### Crystals of space group I4/mmm that contain nitrogen: density, volume per atom and band gap

The table below lists the density, volume per atom and band gap of 11 crystals of space group I4/mmm that contain nitrogen, all calculated with LDA in GPAW.

```
crystal  density (g/cm³)  volume per atom (Å³)  band gap (eV)
Li2CN2             1.595                11.226            3.4
Ti2N2O             3.397                13.661            0.5
Ca2ZnN2            3.817                15.099            0.6
Zr2N2O             4.431                16.975            1.5
Sr2ZnN2            4.978                17.922            0.8
Zr2TiN3            6.972                10.810            0.0
Hf2N2O             7.944                16.764            1.8
Nb4N3              8.645                11.351            0.0
HfTi2N3            8.814                 9.930            0.0
Zr2HfN3            9.814                11.364            0.0
HfNb2N3           10.630                10.579            0.0
```

The series Ti2N2O 0.5 eV, Zr2N2O 1.5 eV, Hf2N2O 1.8 eV replaces one element by the next one down its group, and the band gap grows each time. There is a tendency, rather than a strict rule, for a larger band gap to accompany a lower density. One case running against this is Hf2N2O, whose band gap (1.8 eV) exceeds that of Ti2N2O (0.5 eV) while its density (7.944 g/cm³) is higher than that of Ti2N2O (3.397 g/cm³).